Calculated surface energy and mean nearest-neighbour distance for films with (111) faces

Listed are 19 films with (111) faces with their surface energy and mean nearest-neighbour distance, all calculated with PET-MAD-S 1.6 as implemented in UPET.

| crystal | crystal structure | film | surface energy (J/m²) | mean nearest-neighbour distance (Å) |
|---|---|---|---|---|
| CdF2(111) | fluorite | 15.9 Å | 0.505 | 2.33 |
| CaF2(111) | fluorite | 9.6 Å | 0.500 | 2.34 |
| Cu(111) | fcc | 6.2 Å | 1.597 | 2.50 |
| LiZn(111) | Fd-3m | 14.2 Å | 0.663 | 2.59 |
| Ru(111) | fcc | 11.0 Å | 2.330 | 2.61 |
| Ga2Au(111) | antifluorite | 7.0 Å | 0.770 | 2.61 |
| TiZn3(111) | Cu3Au type | 8.9 Å | 1.598 | 2.65 |
| Rh(111) | fcc | 10.9 Å | 2.269 | 2.65 |
| W(111) | bcc | 15.6 Å | 3.999 | 2.66 |
| Nb(111) | bcc | 7.6 Å | 2.598 | 2.68 |
| AgPt3(111) | Cu3Au type | 4.5 Å | 1.468 | 2.72 |
| Ta(111) | bcc | 22.0 Å | 2.976 | 2.79 |
| Pd3Sn(111) | Cu3Au type | 11.7 Å | 1.285 | 2.79 |
| Au3Pd(111) | Cu3Au type | 7.0 Å | 1.078 | 2.86 |
| Rb2SbBr6(111) | Fm-3m | 6.1 Å | 0.091 | 2.88 |
| Au(111) | fcc | 4.7 Å | 0.837 | 2.93 |
| CdAu3(111) | Cu3Au type | 9.7 Å | 0.770 | 2.94 |
| BaCl2(111) | fluorite | 4.3 Å | 0.241 | 3.20 |
| LaBi3(111) | Cu3Au type | 8.7 Å | 0.374 | 3.32 |

Among these crystals, the largest mean nearest-neighbour distance belongs to LaBi3(111) and the smallest mean nearest-neighbour distance to CdF2(111). The table gives no sign of a systematic relation between mean nearest-neighbour distance and surface energy. With mean nearest-neighbour distances of 2.65 Å and 2.66 Å, Rh(111) and W(111) are almost alike in mean nearest-neighbour distance, yet their surface energies differ clearly: 2.269 J/m² against 3.999 J/m².